## Calculated minimum direct gap and ionisation energy for films with (001) faces

For 14 films with (001) faces, the table gives the minimum direct gap and ionisation energy. These values come from calculations with PBE, carried out in GPAW. Before these calculations, the structures had been relaxed with a different method, PBEsol.

<table>
<tr><th>crystal</th><th>crystal structure</th><th>film</th><th>minimum direct gap (eV)</th><th>ionisation energy (eV)</th></tr>
<tr><td>BaLaScHfO6(001)</td><td>–</td><td>9 Å, Sc at the surface</td><td>3.699</td><td>5.8</td></tr>
<tr><td>Hf2SO3(001)</td><td>–</td><td>10 Å, S at the surface</td><td>2.523</td><td>6.9</td></tr>
<tr><td>SiGeO4(001)</td><td>P2_1</td><td>7.0 Å</td><td>3.023</td><td>8.1</td></tr>
<tr><td>Si(001)</td><td>diamond</td><td>20.4 Å, H-capped</td><td>0.884</td><td>4.8</td></tr>
<tr><td>GeSnO4(001)</td><td>P-42_1m</td><td>18.3 Å</td><td>0.151</td><td>5.8</td></tr>
<tr><td>ZnWO4(001)</td><td>–</td><td>7 Å, O at the surface</td><td>2.232</td><td>7.6</td></tr>
<tr><td>Na3PS4(001)</td><td>I-43m</td><td>17.3 Å</td><td>2.386</td><td>5.7</td></tr>
<tr><td>CsCNO(001)</td><td>Pnma</td><td>11.2 Å</td><td>4.450</td><td>5.7</td></tr>
<tr><td>Li4NF(001)</td><td>I4_1/a</td><td>7.4 Å</td><td>1.038</td><td>2.4</td></tr>
<tr><td>BaLa2HfO6(001)</td><td>–</td><td>9 Å, La at the surface</td><td>3.066</td><td>4.0</td></tr>
<tr><td>TiO2(001)</td><td>I4_1/amd</td><td>7.2 Å</td><td>1.941</td><td>6.2</td></tr>
<tr><td>KCl(001)</td><td>rock salt</td><td>9.4 Å</td><td>4.926</td><td>6.1</td></tr>
<tr><td>HfTiO4(001)</td><td>P2/c</td><td>7.6 Å</td><td>2.182</td><td>6.0</td></tr>
<tr><td>Li3Ag2I5(001)</td><td>–</td><td>15 Å, Ag at the surface</td><td>2.631</td><td>5.0</td></tr>
</table>

The minimum direct gap spans from 0.151 eV for GeSnO4(001) up to 4.926 eV for KCl(001). The minimum direct gap and the ionisation energy do not appear to be connected in any evident way here.